The table lists the maximum zone-centre phonon frequency without LO shift, lattice parameter a, formation energy and minimum optical phonon frequency of 13 crystals with the Heusler structure. We calculate all values with r2SCAN in VASP 6.6.1.

| crystal | max. phonon at Γ, no LO shift (cm⁻¹) | a (Å) | formation energy (eV/atom) | min. optical phonon at Γ (cm⁻¹) |
|---|---|---|---|---|
| Ba2AuAs | 102.62 | 7.978 | −1.146 | 57 |
| Sr2AuAs | 126.61 | 7.616 | −1.116 | 65 |
| YInAu2 | 147.27 | 6.953 | −0.790 | 67 |
| CaCdPt2 | 232.22 | 6.707 | −0.586 | 67 |
| YTlAu2 | 123.07 | 7.044 | −0.622 | 67 |
| Ca2AuAs | 190.42 | 7.230 | −1.098 | 69 |
| CuAg2Sn | 141.05 | 6.540 | 0.161 | 73 |
| CuRh2Sn | 210.37 | 6.162 | −0.365 | 171 |
| Ru2SiGe | 271.31 | 5.934 | −0.398 | 183 |
| TaAlFe2 | 348.51 | 5.866 | −0.301 | 223 |
| MnCo2Ge | 285.64 | 5.687 | −0.308 | 225 |
| MnAlCo2 | 356.49 | 5.661 | −0.392 | 246 |
| FeCo2Si | 332.73 | 5.600 | −0.438 | 263 |

The lattice parameter a and the formation energy run in opposite directions: where the lattice parameter a is larger, the formation energy is usually lower. Compared with FeCo2Si, CuAg2Sn has a larger lattice parameter a (6.540 Å against 5.600 Å), yet a higher formation energy (0.161 eV/atom against −0.438 eV/atom), contrary to the trend. The series Ca2AuAs −1.098 eV/atom, Sr2AuAs −1.116 eV/atom, Ba2AuAs −1.146 eV/atom differs in one element only, taken down a group, and shows a formation energy that falls throughout.